This table holds calculated formation energy and lattice parameter a for 16 crystals of space group P3m1 that contain tin. The method is LDA, and the program is GPAW. The column with the mean atomic mass needs no calculation. The formula fixes it.

```
crystal      formation energy (eV/atom)  mean atomic mass (u)  a (Å)
SiGe6Sn                          0.0456                  72.8  4.024
Si5Sn                            0.0987                  43.2  3.942
InAuPdSn                        -0.3989                 134.2  4.132
GeSn2Se2S                       -0.3925                  83.3  4.017
SiGe7Sn4                         0.0938                  84.3  4.133
Si3Sn2C3                         0.3572                  44.7  3.141
CoCuPdSn                         0.1557                  86.9  3.828
Si2Sn                            0.1566                  58.3  4.030
VSn4SeS9                        -0.5556                  59.6  3.570
Ge2SnTe2Se                      -0.2014                  99.7  4.136
Co2NiSn2                        -0.1101                  82.8  4.089
Si4Ge3Sn2C3                      0.4034                  50.3  3.326
TaSn4SeS9                       -0.6050                  68.2  3.573
SnGeSiC                          0.2328                  57.9  3.077
Sn2Se3S                         -0.3764                  84.4  3.754
SiSnC2                           0.4128                  42.7  3.295
```

Crystals with a higher mean atomic mass mostly have a larger lattice parameter a too. Si2Sn and Sn2Se3S are one counterexample. The mean atomic mass of Sn2Se3S (84.4 u) is higher than that of Si2Sn (58.3 u), but the lattice parameter a of Sn2Se3S (3.754 Å) is smaller than that of Si2Sn (4.030 Å). Another pair that does not fit is CoCuPdSn and Co2NiSn2. With 86.9 u against 82.8 u, CoCuPdSn has the higher mean atomic mass. Its lattice parameter a, however, is smaller: 3.828 Å for CoCuPdSn against 4.089 Å for Co2NiSn2. Si2Sn (mean atomic mass 58.3 u) and SnGeSiC (mean atomic mass 57.9 u) are nearly level in mean atomic mass. In lattice parameter a they differ clearly, 4.030 Å against 3.077 Å. The lattice parameter a ranges from 3.077 Å for SnGeSiC up to 4.136 Å for Ge2SnTe2Se. Split the table: 4 crystals contain carbon. Their mean lattice parameter a is 3.210 Å, against 3.936 Å for the rest.